The 15 crystals of space group Fm-3m in the table below were treated with optB86b-vdW in VASP, and their calculated lattice parameters a are listed. It should be borne in mind that the mean atomic mass is determined by the formula and not by the calculations.

| crystal | a (Å) | mean atomic mass (u) |
|---|---|---|
| TiSnBr6 | 10.8306 | 81 |
| ScPb2PS6 | 9.4284 | 68 |
| TiSnF6 | 8.5295 | 35 |
| Ba2TlRuO6 | 8.3512 | 68 |
| Ba2TiSnO6 | 8.1387 | 54 |
| K2SiF6 | 8.0210 | 24 |
| Ba2TiRuO6 | 8.0188 | 52 |
| Ba2AlRuO6 | 7.8961 | 50 |
| TiPd7 | 7.8030 | 99 |
| TiIr7 | 7.7182 | 174 |
| AlIr7 | 7.7013 | 172 |
| Ba2RuBO6 | 7.6837 | 48 |
| TiRh7 | 7.6221 | 96 |
| TiSnH6 | 7.5630 | 22 |
| TiCu7 | 7.3435 | 62 |

The data show no consistent trend linking the lattice parameter a to the mean atomic mass. The 4 crystals that contain tin have a mean lattice parameter a of 8.7654 Å, compared with 7.9625 Å for the remainder.